### The work function and density of states near the Fermi level of films with (100) faces

The table below lists the work function and density of states near the Fermi level of 10 films with (100) faces, all calculated with PBE in GPAW. The atomic positions and cell shapes come from an earlier relaxation with LDA, a different method from the one used for the values themselves.

```
crystal         crystal structure                     film  work function (eV)  DOS within 0.2 eV of the Fermi level (states/eV per atom)
Bi2TeO2(100)               I4/mmm                    5.9 Å               3.724                                                      0.178
YB4(100)                   P4/mbm                   10.5 Å               3.777                                                      0.226
PtIrGe2(100)               Pmn2_1                    9.1 Å               4.759                                                      0.490
Al6CuIrMo(100)               I4mm                    6.0 Å               4.332                                                      0.552
TiTaAl4(100)                 P2/m                    6.0 Å               4.183                                                      0.559
WMoSi4(100)                  Cmmm                    4.5 Å               4.283                                                      0.687
TiAl3(100)                 I4/mmm                    7.6 Å               4.355                                                      0.719
ZrTiN(100)                 Pmn2_1                    7.8 Å               3.026                                                      0.809
ZrVSi2(100)                Pmn2_1                    5.5 Å               3.901                                                      0.829
Mn2Fe3(100)                     –  10 Å, Mn at the surface               4.429                                                      1.601
```

The work function ranges from 3.026 eV for ZrTiN(100) up to 4.759 eV for PtIrGe2(100). There is no evident pattern connecting the work function with the density of states near the Fermi level among these crystals.